### Transverse speed of sound and lattice parameter c in a set of crystals of space group I-42d that contain nitrogen

The table below lists transverse speed of sound and lattice parameter c for 10 crystals of space group I-42d that contain nitrogen, calculated with PBEsol in Quantum ESPRESSO.

```
crystal	transverse speed of sound (km/s)	c (Å)
CuSbN2	2.474	9.517
TiCdN2	2.834	9.191
GaInN2	3.353	9.357
AgPN2	3.621	7.534
MgGeN2	4.231	8.539
CuPN2	4.416	7.766
NaPN2	5.213	7.020
BeGeN2	5.422	8.435
LiPN2	5.775	7.258
B2PN	8.314	8.071
```

Of all entries, B2PN shows the highest transverse speed of sound (8.314 km/s) and CuSbN2 the lowest (2.474 km/s). On the whole, the lattice parameter c falls as the transverse speed of sound rises: where the transverse speed of sound is higher, the lattice parameter c is mostly smaller. The tendency does not hold for BeGeN2 and AgPN2. Although BeGeN2 has the higher transverse speed of sound, 5.422 km/s compared with 3.621 km/s, its lattice parameter c of 8.435 Å is larger than the 7.534 Å of AgPN2. A further exception is B2PN compared with NaPN2. Although B2PN has a higher transverse speed of sound (8.314 km/s versus 5.213 km/s), its lattice parameter c of 8.071 Å is larger than the 7.020 Å found for NaPN2.